This table gives the band gap, surface energy and mean nearest-neighbour distance of 10 films that contain arsenic, as obtained from LDA calculations carried out in GPAW.

```
crystal           crystal structure    film  band gap (eV)  surface energy (J/m²)  mean nearest-neighbour distance (Å)
BeSnAs2(11-20)                  R3m   5.9 Å           0.00                   0.83                                 2.31
Al2GaAsP2(11-20)               P3m1   5.9 Å           0.34                   1.03                                 2.35
Ga2AsP(11-20)                   R3m   7.8 Å           0.99                   0.86                                 2.36
ZnGeAs2(110)                  I-42d   7.9 Å           0.30                   0.81                                 2.38
AlIn2As2P(010)                   Cm   4.1 Å           1.64                   0.65                                 2.40
AlGa2In2As5(010)                 Cm   4.1 Å           1.54                   0.62                                 2.43
NbMoAs2(100)                   Imm2  10.0 Å           0.00                   2.33                                 2.51
In3As2P(010)                   Imm2   6.3 Å           0.37                   0.70                                 2.56
BaZn2As2(010)                  Pnma   6.3 Å           0.51                   0.79                                 2.57
ZrHfAs4(100)                 Pmn2_1   7.3 Å           0.00                   1.55                                 2.62
```

At the two ends of the range in mean nearest-neighbour distance are ZrHfAs4(100), with 2.62 Å, and BeSnAs2(11-20), with 2.31 Å. In this table, the surface energy and the mean nearest-neighbour distance show no clear relation to each other.